This table holds the substitution energy and distance to the site's neighbours of 16 chlorine-doped crystals. All values were computed in UPET 0.3.1 at the PET-MAD-S 1.6 level.

```
crystal     crystal structure                                                              defect  substitution energy (eV)  mean distance to neighbours (Å)
Nb2WCN2                  P3m1                                          Cl-doped, cell of 24 atoms                     3.793                           2.3753
SiC                    P6_3mc                                          Cl-doped, cell of 32 atoms                     3.696                           2.3491
HfTi2N3                 P-3m1                                          Cl-doped, cell of 24 atoms                     3.600                           2.4108
MoP                   WC type                                          Cl-doped, cell of 36 atoms                     2.515                           2.5286
Ga2Se3                     Cc                                          Cl-doped, cell of 50 atoms                     0.035                           2.5737
Ta3S5                      P1                                          Cl-doped, cell of 32 atoms                     0.011                           2.5334
PdS                 NiAs type  Cl-doped, +2% biaxial strain in the (0001) plane, cell of 36 atoms                    -0.034                           2.6955
NbW2S6                      –                                   Cl-doped, sheet, cell of 45 atoms                    -0.098                           2.5147
Na4CaCS                 P-6m2                                          Cl-doped, cell of 28 atoms                    -0.424                           3.0441
Pb3SeS2                I4/mmm                                          Cl-doped, cell of 30 atoms                    -0.427                           3.1882
HgTe              zinc blende                                          Cl-doped, cell of 32 atoms                    -0.644                           3.0488
Ga7Te10                   R32                                          Cl-doped, cell of 34 atoms                    -0.810                           2.8636
LiInSe2              I4_1/amd                                          Cl-doped, cell of 32 atoms                    -1.175                           2.8420
Ti4TeSe3S4                  –                                   Cl-doped, sheet, cell of 36 atoms                    -1.178                           2.6057
TiTeS                       –                                   Cl-doped, sheet, cell of 36 atoms                    -1.609                           2.6002
HfTeS                       –                                   Cl-doped, sheet, cell of 36 atoms                    -1.742                           2.6993
```

Of the crystals in the table, Cl-doped Nb2WCN2 has the highest substitution energy, 3.793 eV, and Cl-doped HfTeS the lowest, -1.742 eV. Crystals with a higher substitution energy mostly have a smaller distance to the site's neighbours, though not in every case. One case against the tendency: Cl-doped Na4CaCS has a substitution energy of -0.424 eV and Cl-doped TiTeS one of -1.609 eV, but the distance to the site's neighbours of Cl-doped Na4CaCS (3.0441 Å) is larger than that of Cl-doped TiTeS (2.6002 Å). A further case is Cl-doped Pb3SeS2 compared with Cl-doped HfTeS. Although Cl-doped Pb3SeS2 has the higher substitution energy of the two, at -0.427 eV against -1.742 eV, it shows the larger distance to the site's neighbours, 3.1882 Å against 2.6993 Å. Taking only the 3 crystals that contain carbon, the mean substitution energy comes to 2.355 eV, against -0.120 eV for the remaining ones. Each defect is neutral, and its energy assumes that atoms are exchanged with the pure elements.